## Maximum gap near the Fermi level and defect formation energy of point defects in crystals that contain selenium

The values of maximum gap near the Fermi level and defect formation energy shown here for 9 point defects in crystals that contain selenium were obtained from calculations with r2SCAN+D3(BJ), run in the unnamed plane-wave code.

| crystal | crystal structure | defect | max. gap near the Fermi level (eV) | defect formation energy (eV) |
|---|---|---|---|---|
| Al3Ga5Se4S4 | P3m1 | Ga-on-S antisite (site 2 of 4), cell of 48 atoms | 0.2 | 3.557 |
| Bi4Te3Se3 | R3m | Te vacancy (site 1 of 3), cell of 29 atoms | 0.3 | 1.799 |
| Zr2TiSe4S2 | P3m1 | F interstitial, cell of 37 atoms | 0.4 | -1.895 |
| WMoSe2S2 | P3m1 | S-on-Se antisite (site 3 of 4), cell of 36 atoms | 0.6 | -0.620 |
| Hf4TiSe10 | P-3m1 | Ti vacancy, cell of 59 atoms | 0.7 | 5.002 |
| ZrSeS | P3m1 | S-on-Se antisite (site 1 of 3), cell of 36 atoms | 0.7 | -0.482 |
| Al4Se3S | P3m1 | S vacancy, cell of 31 atoms | 0.8 | 4.429 |
| MoSeS | Pnma | Se-on-S antisite, cell of 24 atoms | 1.0 | 0.488 |
| SnSeS | P-3m1 | Se-on-S antisite, cell of 24 atoms | 1.2 | 0.197 |

The defect formation energy ranges from -1.895 eV for the F interstitial in Zr2TiSe4S2 to 5.002 eV for the Ti vacancy in Hf4TiSe10. In this table, maximum gap near the Fermi level and defect formation energy show no clear relation to each other.